Exercise: comparing substitution energy, maximum gap near the Fermi level and change in volume per atom across point defects in crystals that contain niobium

We start from a table of 7 point defects in crystals that contain niobium. The columns give the substitution energy, maximum gap near the Fermi level and change in volume per atom, which were obtained from PBEsol calculations run in the unnamed code.

| crystal | crystal structure | defect | substitution energy (eV) | max. gap near the Fermi level (eV) | change in volume (%) |
|---|---|---|---|---|---|
| NbGa2SbO8 | Cm | Si-doped, cell of 48 atoms | −1.21 | 1.829 | −0.56 |
| LiNbO3 | R3c | Ag-doped, cell of 40 atoms | 4.13 | 2.415 | 2.75 |
| Ta3NbO10 | Amm2 | H-doped, cell of 28 atoms | 4.72 | 2.847 | 0.25 |
| TaNbAl2O8 | Cm | Ge-doped, cell of 36 atoms | 5.36 | 3.709 | 0.67 |
| KNbO3 | Amm2 | Sr-doped, cell of 30 atoms | −2.46 | 1.710 | −1.05 |
| ScNbO4 | P2/c | La-doped, cell of 24 atoms | 0.51 | 3.470 | 4.00 |
| TaNbO5 | Pm | F-doped, cell of 28 atoms | −0.63 | 1.909 | 0.43 |

Now compare maximum gap near the Fermi level with substitution energy. On the whole, the crystals with a larger maximum gap near the Fermi level are also the ones whose substitution energy is higher. An exception appears with La-doped ScNbO4 and Ag-doped LiNbO3. Although La-doped ScNbO4 has the larger maximum gap near the Fermi level (3.470 eV against 2.415 eV), its substitution energy of 0.51 eV is lower than the 4.13 eV of Ag-doped LiNbO3.

These are neutral defects, and the energies count atoms as exchanged with the pure elements.